## Computed lattice parameter b, formation energy and lattice parameter c: crystals of space group Pmc2_1 that contain silicon

The table lists the lattice parameter b, formation energy and lattice parameter c of 10 crystals of space group Pmc2_1 that contain silicon, as calculated with r2SCAN in GPAW.

| crystal | b (Å) | formation energy (eV/atom) | c (Å) |
|---|---|---|---|
| WSiC2 | 6.1341 | 0.31 | 4.5028 |
| Pt2SiGe | 6.0648 | -0.56 | 5.7151 |
| PdPtSi2 | 6.0581 | -0.58 | 5.6143 |
| TiSiC2 | 5.8775 | -0.25 | 4.8293 |
| CoNiSi2 | 5.7788 | -0.45 | 5.1842 |
| Ni2SiGe | 5.7058 | -0.35 | 5.2368 |
| YTaSiGe | 5.4120 | -0.51 | 7.0534 |
| YTaSi2 | 5.3465 | -0.56 | 7.0077 |
| TiWSi2 | 4.8327 | -0.36 | 6.0684 |
| TaWSi2 | 4.8037 | -0.19 | 5.9966 |

Among the listed crystals, the lattice parameter c is largest for YTaSiGe, at 7.0534 Å, and smallest for WSiC2, at 4.5028 Å. Crystals with a larger lattice parameter c tend to have a smaller lattice parameter b. Pt2SiGe and CoNiSi2 go against this. Although the lattice parameter c of Pt2SiGe (5.7151 Å) is larger than that of CoNiSi2 (5.1842 Å), a larger lattice parameter b is obtained for Pt2SiGe: 6.0648 Å against 5.7788 Å. The 3 crystals that contain tantalum have a mean lattice parameter c of 6.6859 Å, the others one of 5.3073 Å.